Consider the following 13 crystals of space group P4/mmm. Their minimum optical phonon frequency and maximum zone-centre phonon frequency without LO shift were calculated using UPET 0.3.1 at the PET-OMAD-S level, and the results are given in the table. The mean atomic mass is not a result of the calculations. It follows directly from the chemical formula.

| crystal | min. optical phonon at Γ (cm⁻¹) | max. phonon at Γ, no LO shift (cm⁻¹) | mean atomic mass (u) |
|---|---|---|---|
| Ga2PN | -240 | 403 | 46.11 |
| SiH2S | -135 | 1343 | 15.54 |
| Nb2CN | -112 | 555 | 52.96 |
| InAlN2 | -104 | 655 | 42.45 |
| Ag2PdBr4 | -76 | 272 | 91.68 |
| AlGaBi2 | -52 | 144 | 128.67 |
| Na3I2Br | -40 | 171 | 67.11 |
| In5Sb4As | -26 | 128 | 113.61 |
| Ag4BN2Cl | 28 | 1522 | 63.22 |
| Cs2BrCl | 38 | 119 | 95.29 |
| CdSnSe2 | 38 | 133 | 97.27 |
| TaPtSi2 | 45 | 347 | 108.05 |
| CaCuO2 | 129 | 587 | 33.91 |

Crystals with a higher mean atomic mass tend, on the whole, to have a lower maximum zone-centre phonon frequency without LO shift. This does not hold for every pair. Although the mean atomic mass of AlGaBi2 (128.67 u) is higher than that of Cs2BrCl (95.29 u), the maximum zone-centre phonon frequency without LO shift of AlGaBi2 is higher: 144 cm⁻¹ against 119 cm⁻¹. Of the crystals listed, 4 contain nitrogen. Their mean maximum zone-centre phonon frequency without LO shift is 784 cm⁻¹, against 360 cm⁻¹ for the others. Where a phonon frequency is listed as negative, it is in fact imaginary. Such a mode indicates that this form of the structure is unstable.